For 13 crystals that contain zinc, net spin moments per atom were calculated with PBE in GPAW. The table sums up what came out. Structural relaxation was done separately and earlier, with PBEsol. Mean atomic mass is listed for reference only. It comes from the formula, not from the calculations.

```
crystal              mean atomic mass (u)  net moment per atom (μB)
ZnCd2NiF8 (Immm)                     41.7                      0.17
ZnCr4FeS8 (F-43m)                    41.8                      1.12
MnZnS2 (Cm)                          46.1                      0.00
ZnCr4SnC2 (P-6m2)                    52.0                      0.14
Na2ZnFeAs2 (P-4m2)                   52.8                      0.51
TiZn2 (cubic Laves)                  59.5                      0.37
NbZn2Ni9 (P4/mmm)                    62.7                      0.14
MnZnAs (P4/nmm)                      65.1                      0.00
Mn2ZnAg (P4/mmm)                     70.8                      0.00
ZnFeSb2 (P-3m1)                      91.2                      0.27
Mn2ZnAu (P4/mmm)                     93.1                      0.00
MnZnCd2Te4 (Cm)                     106.9                      0.62
Sr2Mn2ZnBi3 (I4mm)                  122.2                      0.86
```

Knowing the mean atomic mass of a crystal here tells you little about its net spin moment per atom. If we split the table, the 3 crystals that contain iron come to 0.63 μB on average for net spin moment per atom, and the remaining ones to 0.23 μB. Look at ZnCd2NiF8 and ZnCr4FeS8: with mean atomic mass at 41.7 u and 41.8 u they are close, yet the net spin moment per atom is 0.17 μB for one and 1.12 μB for the other.